Crystals of space group P6_3/mmc: net spin moments per atom

Below you'll find net spin moments per atom of 19 crystals of space group P6_3/mmc, as calculated with PBEsol in GPAW. Keep in mind that the mean atomic mass is simply worked out from the formula.

| crystal | mean atomic mass (u) | net moment per atom (μB) |
|---|---|---|
| Mn2Sn | 76.2 | 1.88 |
| MnSb | 88.3 | 1.86 |
| Fe3Si | 48.9 | 1.16 |
| MnFeSi | 46.3 | 0.88 |
| CsCrCl3 | 58.3 | 0.80 |
| CrCoSi | 46.3 | 0.60 |
| SrMnO3 | 38.1 | 0.60 |
| CrP | 41.5 | 0.57 |
| TiCd2 | 90.9 | 0.46 |
| RbNiCl3 | 50.1 | 0.40 |
| Ti3CrC2 | 36.6 | 0.33 |
| CePdAs | 107.2 | 0.33 |
| Fe3GeC2 | 44.0 | 0.31 |
| TiCo2 | 55.2 | 0.27 |
| Ta4MnS8 | 79.6 | 0.26 |
| BaMoS3 | 65.9 | 0.25 |
| Nb2MnCo3 | 69.6 | 0.25 |
| LaCrGe3 | 81.8 | 0.24 |
| BaCuO3 | 49.8 | 0.20 |

For these crystals, knowing the net spin moment per atom tells you little about the mean atomic mass. If you take the 6 crystals that contain manganese, their net spin moment per atom averages 0.95 μB, while the rest come to 0.46 μB. For BaCuO3 the net spin moment per atom is 0.20 μB, the smallest in the set, whereas Mn2Sn reaches 1.88 μB, the largest.